This table covers 9 crystals of space group C222. Its columns hold the band gaps, which we obtain from mBJ calculations in VASP. The calculations start from crystal structures that r2SCAN has already relaxed. We obtain the mean atomic mass from the formula alone, not from the calculations.

| crystal | band gap (eV) | mean atomic mass (u) |
|---|---|---|
| Ge2SnO6 | 4.9 | 40 |
| Zr2HfGeO8 | 4.7 | 47 |
| HfSn3O8 | 4.4 | 55 |
| Si2GeO6 | 7.4 | 25 |
| Zr2HfTiO8 | 4.0 | 45 |
| Zr2HfSiO8 | 4.2 | 43 |
| Zr2HfSnO8 | 5.2 | 51 |
| HfSi2O6 | 7.9 | 37 |
| Zr3HfSe8 | 0.4 | 90 |

We find the largest band gap for HfSi2O6, at 7.9 eV, and the smallest band gap for Zr3HfSe8, at 0.4 eV. Crystals with a higher mean atomic mass mostly have a smaller band gap. Zr2HfSnO8 and Zr2HfSiO8 break the tendency. The mean atomic mass is higher for Zr2HfSnO8 (51 u, against 43 u), while the band gap is larger for Zr2HfSnO8 (5.2 eV, against 4.2 eV). We find a further counterexample in HfSn3O8 and Zr2HfTiO8. The mean atomic mass of HfSn3O8 is higher (55 u compared with 45 u), but the band gap of HfSn3O8 is larger than that of Zr2HfTiO8, at 4.4 eV against 4.0 eV. The series Zr2HfSiO8 4.2 eV, Zr2HfGeO8 4.7 eV, Zr2HfSnO8 5.2 eV changes one element down a group, and the band gap grows with each step. If we take the 3 crystals that contain silicon, their band gap averages 6.5 eV. The rest average 3.9 eV.